Crystals that contain indium and their calculated band gap, Poisson's ratio and longitudinal speed of sound

For 6 crystals that contain indium, the band gap, Poisson's ratio and longitudinal speed of sound were calculated with revPBE, using SIESTA 5.4.2. The results are given in the table below.

| crystal | structure | band gap (eV) | Poisson's ratio | longitudinal speed of sound (km/s) |
|---|---|---|---|---|
| InPt3 | Cu3Au type | 0.0 | 0.349 | 4.0 |
| In8CoCuPd2 | P422 | 0.0 | 0.346 | 3.4 |
| ScInO3 | cubic perovskite | 0.0 | 0.345 | 5.9 |
| ScInN2 | P-4m2 | 1.3 | 0.340 | 6.0 |
| InBN2 | P-4m2 | 0.8 | 0.270 | 7.4 |
| YIn2N3 | P-3m1 | 0.6 | 0.262 | 5.9 |

Averaged over the 3 crystals that contain nitrogen, the band gap is 0.9 eV. For the remaining crystals the mean is 0.0 eV. In most cases, the crystals with a larger band gap are also those with a higher longitudinal speed of sound. The tendency does not hold for every pair. For ScInN2, the band gap is larger than for InBN2 (1.3 eV and 0.8 eV), but the longitudinal speed of sound is lower (6.0 km/s and 7.4 km/s).